Crystals that contain potassium and their formation energy, minimum direct gap, density and mean nearest-neighbour distance

Below are formation energy, minimum direct gap, density and mean nearest-neighbour distance of 11 crystals that contain potassium, calculated with PBE using SIESTA 5.4.2.

| crystal | formation energy (eV/atom) | minimum direct gap (eV) | density (g/cm³) | mean nearest-neighbour distance (Å) |
|---|---|---|---|---|
| CsKTeCl6 (F-43m) | -1.46 | 2.68 | 2.9 | 2.8520 |
| K2Be2BiAs (P-6m2) | -0.17 | 0.45 | 4.0 | 2.7543 |
| K2LiScCl6 (Fm-3m) | -2.21 | 3.69 | 2.2 | 2.7114 |
| KNbSe3 (R3m) | -0.88 | 0.62 | 4.4 | 2.6524 |
| K2SeO (P-6m2) | -0.99 | 0.35 | 2.6 | 2.5679 |
| K6BiSbO8 (P2) | -1.50 | 0.87 | 4.1 | 2.3048 |
| KNa2AgO2 (I4mm) | -1.06 | 2.08 | 3.2 | 2.2376 |
| KYSn2O6 (P4/mmm) | -2.06 | 1.25 | 5.5 | 2.2137 |
| KLi2AuO2 (I4mm) | -1.32 | 3.22 | 5.2 | 2.1243 |
| KAuF4 (I4/mcm) | -1.84 | 2.11 | 4.8 | 2.0972 |
| K2SiO3 (Cmc2_1) | -2.34 | 3.97 | 2.5 | 1.9883 |

The minimum direct gap is largest for K2SiO3 and smallest for K2SeO, at 3.97 eV and 0.35 eV respectively. Crystals with a larger minimum direct gap mostly have a lower formation energy. Compare KLi2AuO2 with KYSn2O6. KLi2AuO2 has the larger minimum direct gap, 3.22 eV against 1.25 eV, and still its formation energy of -1.32 eV/atom is higher than the -2.06 eV/atom of KYSn2O6.